### Calculated maximum atomic spin moment and maximum gap near the Fermi level of point defects in crystals that contain oxygen

For 11 point defects in crystals that contain oxygen, the table gives the maximum atomic spin moment and maximum gap near the Fermi level as calculated with TPSS in VASP 6.6.1. The calculations start from structures relaxed with r2SCAN.

| crystal | crystal structure | defect | max. spin moment of an atom (μB) | max. gap near the Fermi level (eV) |
|---|---|---|---|---|
| ZnIn4CdO8 | F-43m | N-doped, cell of 28 atoms | 0.49 | 0.249 |
| Hf2GeSnO8 | Pmmm | Hf vacancy (site 2 of 3), cell of 23 atoms | 0.50 | 1.964 |
| Nb2O5 | Pbam | Sn-doped, cell of 28 atoms | 0.53 | 2.174 |
| ZrHfO4 | P-4m2 | Zr vacancy, cell of 23 atoms | 0.63 | 2.705 |
| HfTiO4 | Pc | H interstitial, cell of 25 atoms | 0.47 | 2.755 |
| YNbO4 | P2/c | Zr-doped, cell of 24 atoms | 0.68 | 3.182 |
| Sc3InO6 | Cm | 11.1% Zn | 0.18 | 3.470 |
| BeO | wurtzite | middle pair of P dopants, cell of 32 atoms | 0.34 | 3.611 |
| RbMgBO3 | P6_3/mmc | Zn-doped, cell of 36 atoms | 0.14 | 3.859 |
| LuYTa2O8 | P2 | Hf-doped, cell of 24 atoms | 0.20 | 4.021 |
| ZrHfGe2O8 | I-4 | In-doped, cell of 24 atoms | 0.10 | 4.223 |

The maximum gap near the Fermi level mostly decreases as the maximum atomic spin moment increases: a larger maximum atomic spin moment usually comes with a smaller maximum gap near the Fermi level. Compared with N-doped ZnIn4CdO8, Zr-doped YNbO4 has a larger maximum atomic spin moment (0.68 μB against 0.49 μB) but a larger maximum gap near the Fermi level (3.182 eV against 0.249 eV), contrary to the trend. The largest maximum gap near the Fermi level belongs to In-doped ZrHfGe2O8, with 4.223 eV. At the other end, the maximum gap near the Fermi level of N-doped ZnIn4CdO8 is smallest, with 0.249 eV.